Mean nearest-neighbour distance, surface energy and work function: calculated values for films that contain aluminium

For 15 films that contain aluminium, the mean nearest-neighbour distance, surface energy and work function were calculated with PBEsol in VASP. The results are listed in the table below.

```
crystal	crystal structure	film	mean nearest-neighbour distance (Å)	surface energy (J/m²)	work function (eV)
TiAlW(001)	Fmm2	14.0 Å	2.653	2.3	4.527
MgAl(10-10)	R-3m	5.3 Å	2.792	0.8	3.947
Al2NiPt(100)	Pmn2_1	8.2 Å	2.465	1.8	4.806
Al2Ni(10-10)	P-3m1	12.0 Å	2.391	1.3	4.026
AlCu(11-20)	WC type	12.4 Å	2.500	1.3	4.200
AlNiCu(110)	I4mm	6.2 Å	2.420	1.6	4.813
Al5Co(001)	P2/m	19.4 Å	2.580	1.1	4.134
Al6NiPt2Ru3(010)	Cmmm	12.8 Å	2.531	2.0	4.906
AlPt(001)	P2_13	9.8 Å	2.538	1.6	4.581
YAl2GaN4(010)	C2/m	4.6 Å	2.007	2.5	4.251
AlAg(11-20)	WC type	8.8 Å	2.688	1.1	4.172
Al4Cd(10-11)	R-3m	7.5 Å	2.729	0.9	4.161
LiAl(110)	Fd-3m	6.7 Å	2.703	0.8	4.103
Y2AlSi2(100)	Immm	4.1 Å	2.653	1.5	3.603
AlNi(110)	CsCl type	4.0 Å	2.450	1.9	4.837
```

Of the crystals listed, Al6NiPt2Ru3(010) has the largest work function, 4.906 eV, and Y2AlSi2(100) has the smallest, 3.603 eV. In most of the table, where the surface energy is higher, the work function is larger as well. Compare Y2AlSi2(100) (surface energy 1.5 J/m², work function 3.603 eV) with Al4Cd(10-11) (surface energy 0.9 J/m², work function 4.161 eV). The surface energy is higher for Y2AlSi2(100), but the work function is smaller, contrary to the tendency. Of the crystals in the table, 3 contain platinum. Their mean work function is 4.764 eV, against 4.231 eV for the remaining crystals.